## Crystals of space group P3m1: effective electron mass and effective hole mass

For 8 crystals of space group P3m1, we calculate the effective electron mass and effective hole mass with PBE, running the calculations in VASP, and collect the results in the table below. The mean atomic mass does not come from the calculations. It follows directly from the chemical formula.

| crystal | mean atomic mass (u) | electron mass (mₑ) | hole mass (mₑ) |
|---|---|---|---|
| Cs3BiSbCl9 | 75 | 1.1 | 1.332 |
| Rb3BiSbCl9 | 65 | 1.0 | 1.178 |
| K3BiSbCl9 | 55 | 0.9 | 0.994 |
| Si3GeC4 | 26 | 0.5 | 0.608 |
| AlGa3In2N6 | 46 | 0.1 | 0.401 |
| MnCd2SeS2 | 70 | 0.1 | 0.235 |
| Mg3ZnHg2Se6 | 84 | 0.1 | 0.257 |
| Al3In3As5P | 69 | 0.1 | 0.134 |

No crystal here has an effective hole mass above that of Cs3BiSbCl9, 1.332 mₑ, and none falls below that of Al3In3As5P, 0.134 mₑ. Where the effective electron mass is larger, the effective hole mass tends to be larger too.

Among the crystals, 3 contain bismuth. Their mean effective hole mass is 1.168 mₑ, against 0.327 mₑ for all the others. Swapping one element for its heavier neighbour in the same group raises the effective hole mass each time: K3BiSbCl9 0.994 mₑ, Rb3BiSbCl9 1.178 mₑ, Cs3BiSbCl9 1.332 mₑ. These calculations do not show whether all of these crystals can actually be made, and some of them exist only on paper.